The following table holds the densities of 7 crystals of space group P4/nmm. The values come from calculations in VASP with PBE. The calculations do not determine the mean atomic mass, which the formula gives.

```
crystal	mean atomic mass (u)	density (g/cm³)
Li4C	7.95	0.98
CaGaF3	33.36	3.41
Sr2P	68.74	3.66
Ag3BiAs	121.50	7.52
NaOs	106.61	8.43
ReCl	110.83	11.45
Os2Bi	196.48	17.05
```

- Crystals with a higher density tend to have a higher mean atomic mass.
- NaOs and Ag3BiAs depart from this tendency. The density of NaOs is higher (8.43 g/cm³ against 7.52 g/cm³), but its mean atomic mass is lower (106.61 u against 121.50 u).
- Density equals mean atomic mass over volume per atom. For Ag3BiAs the volume per atom is 26.82 Å³, for NaOs it is 21.01 Å³. The extra room taken by the atoms of Ag3BiAs makes it less dense than NaOs despite their greater mass.
- In the table, the density of Os2Bi (17.05 g/cm³) is the highest, and that of Li4C (0.98 g/cm³) the lowest.